Densities of crystals of space group P2_1: calculated values

Below are 9 crystals of space group P2_1. Their densities were computed at the PBE level with VASP. The mean atomic mass is not a calculated result. It follows directly from the chemical formula.

```json
[
  {"crystal": "Li", "mean atomic mass (u)": 7, "density (g/cm³)": 0.575},
  {"crystal": "Na", "mean atomic mass (u)": 23, "density (g/cm³)": 1.044},
  {"crystal": "AlGa2P3", "mean atomic mass (u)": 43, "density (g/cm³)": 3.439},
  {"crystal": "NbSiN3", "mean atomic mass (u)": 33, "density (g/cm³)": 3.525},
  {"crystal": "MgZn3Se3S", "mean atomic mass (u)": 61, "density (g/cm³)": 4.317},
  {"crystal": "Ga2BAs3", "mean atomic mass (u)": 63, "density (g/cm³)": 5.223},
  {"crystal": "KTaSe3", "mean atomic mass (u)": 91, "density (g/cm³)": 5.697},
  {"crystal": "BeCdO2", "mean atomic mass (u)": 38, "density (g/cm³)": 5.843},
  {"crystal": "Bi", "mean atomic mass (u)": 209, "density (g/cm³)": 9.712}
]
```

The density ranges from 0.575 g/cm³ for Li to 9.712 g/cm³ for Bi. So Bi has the highest value, and Li has the lowest. Next we compare the mean atomic mass with the density. Crystals with a higher mean atomic mass mostly have a higher density as well. MgZn3Se3S and BeCdO2 run against this tendency. Although MgZn3Se3S has the higher mean atomic mass (61 u, compared with 38 u for BeCdO2), its density of 4.317 g/cm³ is lower than the 5.843 g/cm³ of BeCdO2. Compare MgZn3Se3S with BeCdO2. The atoms of MgZn3Se3S are heavier, yet MgZn3Se3S is the less dense crystal. Its volume per atom is 23.53 Å³, while that of BeCdO2 is 10.90 Å³. Since density is mass over volume per atom, the larger volume explains the result.